The following table collects elastic constant C44, elastic constant C11, mean nearest-neighbour distance and elastic constant C33 for 8 crystals that contain zinc. These are calculated values, obtained with PET-OMat-S using UPET.

| crystal | C44 (GPa) | C11 (GPa) | mean nearest-neighbour distance (Å) | C33 (GPa) |
|---|---|---|---|---|
| Cs2ZnPbBr6 (P4/mmm) | 4.87 | 39 | 2.965 | 39.9 |
| CdZnS2 (P3m1) | 20.75 | 88 | 2.413 | 111.4 |
| Zn2CdTe3 (P6_3mc) | 16.00 | 63 | 2.708 | 77.2 |
| Zn2AlCo3 (I4/mmm) | 126.42 | 303 | 2.476 | 221.0 |
| Zn7Se3S4 (R3m) | 26.33 | 106 | 2.390 | 123.8 |
| MnZnF4 (I4_1/a) | 7.69 | 131 | 2.005 | 90.7 |
| ZnAg2GeTe4 (I-4) | 20.75 | 54 | 2.701 | 49.2 |
| Zn2CdSeS2 (I-4m2) | 35.39 | 99 | 2.431 | 81.5 |

Crystals with a higher elastic constant C44 tend to have a higher elastic constant C33 as well. An exception is ZnAg2GeTe4. Its elastic constant C44 (20.75 GPa) is higher than that of MnZnF4 (7.69 GPa), while its elastic constant C33 (49.2 GPa) is lower than that of MnZnF4 (90.7 GPa). The elastic constant C44 ranges from 4.87 GPa for Cs2ZnPbBr6 to 126.42 GPa for Zn2AlCo3.